### Results for crystals of space group C2 that contain silicon: mean nearest-neighbour distance, band gap and density

The table below lists the mean nearest-neighbour distance, band gap and density of 11 crystals of space group C2 that contain silicon. All values were calculated with PBE in VASP. It should be kept in mind that some of these crystals exist only on paper. Calculations like these cannot show whether they can be made.

```
crystal,mean nearest-neighbour distance (Å),band gap (eV),density (g/cm³)
HfTaSi2Ge2,2.6381,0.000,9.6
Ta3Si5Ge,2.5822,0.000,9.3
ZrTaSi2Ge2,2.6461,0.000,8.0
TiTaSi2Ge2,2.5955,0.000,7.8
ZrHfSi2Ge2,2.6938,0.000,7.6
MgScZr6Si8,2.5890,0.000,4.9
Ti2Si3Ge,2.5692,0.000,4.8
Ti4Si7Ge,2.5448,0.000,4.4
YScSi2O7,1.7406,4.610,3.7
ScAlSi2O7,1.7061,4.553,3.4
Si4GeSn2CO16,1.6165,3.138,3.2
```

The mean nearest-neighbour distance and the density mostly move in the same direction. A crystal with a larger mean nearest-neighbour distance usually also has a higher density. Compare ZrHfSi2Ge2 and Ta3Si5Ge: the mean nearest-neighbour distance is larger for ZrHfSi2Ge2 (2.6938 Å as opposed to 2.5822 Å), yet the density of ZrHfSi2Ge2 is lower, at 7.6 g/cm³ against 9.3 g/cm³.